Crystals that contain oxygen: density, mean nearest-neighbour distance and formation energy

All values below are calculated results, not measurements: density, mean nearest-neighbour distance and formation energy of 9 crystals that contain oxygen, obtained with MACE-MPA-0 using MACE 0.3.16.

```json
[
  {"crystal": "Na3PO4", "structure": "Pnma", "density (g/cm³)": 2.389, "mean nearest-neighbour distance (Å)": 1.823, "formation energy (eV/atom)": -2.3189},
  {"crystal": "Si2GeSnO8", "structure": "P1", "density (g/cm³)": 2.936, "mean nearest-neighbour distance (Å)": 1.700, "formation energy (eV/atom)": -2.3047},
  {"crystal": "ScAl3O6", "structure": "R3", "density (g/cm³)": 3.901, "mean nearest-neighbour distance (Å)": 1.898, "formation energy (eV/atom)": -3.2505},
  {"crystal": "HfNbO4", "structure": "Pmn2_1", "density (g/cm³)": 4.517, "mean nearest-neighbour distance (Å)": 1.967, "formation energy (eV/atom)": -3.0198},
  {"crystal": "LiGaO2", "structure": "I4_1/amd", "density (g/cm³)": 5.021, "mean nearest-neighbour distance (Å)": 1.983, "formation energy (eV/atom)": -2.0755},
  {"crystal": "LuY3Al2O9", "structure": "P31m", "density (g/cm³)": 5.495, "mean nearest-neighbour distance (Å)": 2.031, "formation energy (eV/atom)": -3.3951},
  {"crystal": "SrBiNO2", "structure": "I4/mcm", "density (g/cm³)": 7.358, "mean nearest-neighbour distance (Å)": 2.273, "formation energy (eV/atom)": -1.1046},
  {"crystal": "ZrHfO4", "structure": "Pban", "density (g/cm³)": 8.001, "mean nearest-neighbour distance (Å)": 2.058, "formation energy (eV/atom)": -3.5875},
  {"crystal": "Hf2NO", "structure": "R-3m", "density (g/cm³)": 13.557, "mean nearest-neighbour distance (Å)": 2.243, "formation energy (eV/atom)": -2.1125}
]
```

As a rule, density and mean nearest-neighbour distance go up together here: a higher density mostly comes with a larger mean nearest-neighbour distance. The tendency breaks for Si2GeSnO8 and Na3PO4. Although the density of Si2GeSnO8 (2.936 g/cm³) is higher than that of Na3PO4 (2.389 g/cm³), the mean nearest-neighbour distance of Si2GeSnO8 (1.700 Å) is smaller than that of Na3PO4 (1.823 Å). The mean nearest-neighbour distance of SrBiNO2 is the largest in the set (2.273 Å), and that of Si2GeSnO8 is the smallest (1.700 Å).